### Crystals of space group P-4m2 that contain phosphorus compared by band gaps

The band gaps of 11 crystals of space group P-4m2 that contain phosphorus were calculated with VASP at the HSE06 level and are collected in the table. All structures were relaxed with r2SCAN before these calculations. The mean atomic mass follows from the formula alone and needs no calculation.

\begin{tabular}{lrr}
\hline
crystal & band gap (eV) & mean atomic mass (u) \\
\hline
Al5GaP6 & 2.279 & 33 \\
Ga3AsP2 & 2.028 & 58 \\
ZnSiP2 & 1.494 & 39 \\
ZnSnP2 & 1.334 & 62 \\
CdSiP2 & 1.212 & 51 \\
Ga3BP2N2 & 1.089 & 39 \\
In3AsP2 & 1.042 & 80 \\
ZnGeP2 & 0.968 & 50 \\
AlInSbP & 0.903 & 74 \\
Ga2SbP & 0.877 & 73 \\
ZnPbP2 & 0.294 & 84 \\
\hline
\end{tabular}

Of these crystals, Al5GaP6 has the largest band gap, at 2.279 eV, whilst ZnPbP2 has the smallest band gap, at 0.294 eV. On the whole, the band gap is smaller where the mean atomic mass is higher. Compare Ga3AsP2 and Ga3BP2N2: 58 u against 39 u for the mean atomic mass, but 2.028 eV against 1.089 eV for the band gap, so the band gap of Ga3AsP2 is larger despite its higher mean atomic mass.